## Density and volume per atom computed for crystals that contain aluminium

Below are calculated values of the density and volume per atom for 17 crystals that contain aluminium, obtained with SCAN in VASP.

```
crystal     structure  density (g/cm³)  volume per atom (Å³)
AlHO2          Pmn2_1            3.575                 6.965
AlN          P6_3/mmc            3.528                 9.645
LaTiAlSnO6      F-43m            6.267                11.352
YScAlInO6          R3            5.258                11.738
YSc2AlO6        P-6m2            4.091                12.249
AlCu2Pt          P2/m           11.322                12.802
LiAl2Ir       Heusler            7.904                13.294
AlIn5N6         P-4m2            6.507                14.571
Sc2AlAg         F-43m            4.833                19.306
Al2GaAsP2       I-4m2            3.416                21.110
Al4SbAs2P          Pm            3.593                23.712
AlAgSe2         I-42d            4.991                24.355
Al3Sb2As        I-4m2            4.081                27.085
AlAuAsI           R3m            6.477                27.290
Al2CuAgTe4      I-42m            5.360                28.492
AlInSbAs          R3m            4.899                28.680
InAlSb2          P3m1            5.010                31.927
```

No consistent trend links the density to the volume per atom in these data. Density is the mean atomic mass divided by the volume per atom. With the mass in u and the volume in Å³, multiplying by 1.6605 gives the density in g/cm³.

Calculations of this kind leave open whether every crystal here can be made, and some of them exist only on paper.